### Gap between filled and empty levels and outward shift of the neighbours for a set of point defects in crystals that contain magnesium

For 11 point defects in crystals that contain magnesium I computed the gap between filled and empty levels and outward shift of the neighbours with LDA in SIESTA, and the results are collected in the table below.

| crystal | crystal structure | defect | gap between filled and empty levels (eV) | mean outward shift of neighbours (Å) |
|---|---|---|---|---|
| Mg3Cd3Te2S4 | Pm | Cd-on-Mg antisite (site 1 of 3), cell of 48 atoms | 1.0 | 0.04 |
| MgZn2O3 | Cmc2_1 | O vacancy (site 2 of 3), cell of 23 atoms | 1.7 | -0.13 |
| MgHgTe2 | R3m | Te-on-Hg antisite, cell of 28 atoms | 0.8 | 0.18 |
| MgZnF4 | Cmmm | Zn vacancy, −2% biaxial strain in the (001) plane, cell of 23 atoms | 0.0 | 0.10 |
| MgZnCdTe3 | P3m1 | Zn-on-Mg antisite, cell of 24 atoms | 1.0 | -0.10 |
| MgZnO2 | Cm | Mg vacancy (site 1 of 3), cell of 23 atoms | 0.0 | 0.22 |
| Mg8SiGe3 | Pm-3m | Mg vacancy, cell of 23 atoms | 0.0 | 0.03 |
| Mg2ZnCdO4 | P3m1 | Zn vacancy, cell of 31 atoms | 0.0 | 0.15 |
| Mg2Ge | antifluorite | Ge-on-Mg antisite, cell of 24 atoms | 0.0 | 0.01 |
| MgSe | rock salt | Se vacancy, cell of 31 atoms | 0.8 | -0.12 |
| CaMg3H8 | Immm | Mg vacancy (site 2 of 2), cell of 23 atoms | 1.4 | -0.17 |

Of all the entries, the Mg vacancy in MgZnO2 shows the largest outward shift of the neighbours (0.22 Å) and the Mg vacancy in CaMg3H8 the smallest (-0.17 Å). As a rough rule in this table, the gap between filled and empty levels is smaller for crystals whose outward shift of the neighbours is larger, although not every pair follows it. This does not hold for the Te-on-Hg antisite in MgHgTe2 and the Mg vacancy in Mg8SiGe3: the outward shift of the neighbours of the Te-on-Hg antisite in MgHgTe2 is larger (0.18 Å compared with 0.03 Å), but its gap between filled and empty levels is larger, 0.8 eV against 0.0 eV.